## Calculated minimum direct gaps of crystals of space group Imm2

The 12 crystals of space group Imm2 below are listed with their minimum direct gaps, computed by PBE0@PBE in GPAW. Structures: relaxed with PBEsol prior to these calculations. The mean atomic mass is not a calculated result. It follows from the chemical formula.

```
crystal    mean atomic mass (u)  minimum direct gap (eV)
MgCd2Te3                    105                    2.668
MgCd2Se3                     81                    2.735
BaSrPb2O6                    74                    1.450
Zn3Se2S                      64                    3.333
Zn3SeS2                      57                    3.667
AlGa2P3                      43                    3.335
Al2GaP2N                     33                    2.228
Mg2SnH2O5                    25                    5.042
P3N5                         20                    5.522
Mg2GeH2O5                    20                    6.535
Mg2SiH2O5                    16                    7.229
LiNO2                        13                    4.958
```

A larger minimum direct gap mostly goes with a lower mean atomic mass in these crystals. The trend does not hold for Zn3Se2S relative to Al2GaP2N: minimum direct gap 3.333 eV against 2.228 eV, mean atomic mass 64 u against 33 u. The crystal with the larger minimum direct gap thus has the higher mean atomic mass. Mg2GeH2O5 and LiNO2 also depart from the tendency. Mg2GeH2O5 has the larger minimum direct gap (6.535 eV against 4.958 eV), but its mean atomic mass, 20 u, is higher than that of LiNO2, 13 u.